Calculated mean nearest-neighbour distance, band gap and interlayer binding energy of sheets that contain gallium

For 8 sheets that contain gallium we computed the mean nearest-neighbour distance, band gap and interlayer binding energy at the r2SCAN+D3(BJ) level in VASP 6.6.1. The results are given in the following table.

```
crystal                           form  mean nearest-neighbour distance (Å)  band gap (eV)  binding energy of the two layers (J/m²)
GaS                 parallel, S over S                                 2.33          2.576                                   0.1706
GaSe              parallel, Se over Se                                 2.44          2.215                                   0.1668
GaInS2       parallel, S over a hollow                                 2.43          1.883                                   0.2537
GaInSeS     parallel, Se over a hollow                                 2.49          1.675                                   0.2512
GaInSe2  turned 180°, Se over a hollow                                 2.56          1.466                                   0.2473
Ga2TeSe     parallel, Se over a hollow                                 2.50          1.360                                   0.2473
GaInTe2        turned 180°, Te over In                                 2.68          1.161                                   0.2370
GaSb           turned 180°, Sb over Ga                                 2.75          0.000                                   0.4236
```

For the mean nearest-neighbour distance, the range runs from 2.33 Å for GaS up to 2.75 Å for GaSb. The mean nearest-neighbour distance and the band gap mostly move in opposite directions here. A crystal with a larger mean nearest-neighbour distance usually has a smaller band gap. The trend does not hold for GaSe and GaInS2. The mean nearest-neighbour distance is 2.44 Å for GaSe and 2.43 Å for GaInS2, while the band gap is 2.215 eV for GaSe, which is larger than the 1.883 eV of GaInS2.